### The density, formation energy and mean nearest-neighbour distance of crystals of space group R-3c

For 10 crystals of space group R-3c, we calculated the density, formation energy and mean nearest-neighbour distance with PET-OMAD-S in UPET, and the results are listed in the table. The mean atomic mass in the table is not a calculated result. It follows directly from the chemical formula.

| crystal | density (g/cm³) | formation energy (eV/atom) | mean nearest-neighbour distance (Å) | mean atomic mass (u) |
|---|---|---|---|---|
| TiAl5 | 3.202 | -0.21 | 2.7550 | 30 |
| NbAl5 | 3.956 | -0.24 | 2.7487 | 38 |
| Al5W | 5.817 | -0.14 | 2.7046 | 53 |
| Al5Mo | 4.213 | -0.23 | 2.7045 | 38 |
| In2Se3 | 6.089 | -0.46 | 2.6931 | 93 |
| LaGaSe3 | 6.140 | -1.03 | 2.6538 | 89 |
| In2S3 | 4.922 | -0.58 | 2.5610 | 65 |
| LiNbSe3 | 5.090 | -0.70 | 2.5177 | 67 |
| LiTaSe3 | 6.442 | -0.71 | 2.5129 | 85 |
| Zr3C2 | 6.561 | -0.71 | 2.2948 | 60 |

Of all the crystals listed, TiAl5 has the largest mean nearest-neighbour distance (2.7550 Å) and Zr3C2 the smallest (2.2948 Å). As a rule, the crystals with a higher formation energy also have a larger mean nearest-neighbour distance, though the rule is not strict. The tendency does not hold everywhere. Take LiNbSe3 and LaGaSe3: LiNbSe3 has the higher formation energy, -0.70 eV/atom against -1.03 eV/atom, but its mean nearest-neighbour distance of 2.5177 Å is smaller than the 2.6538 Å of LaGaSe3.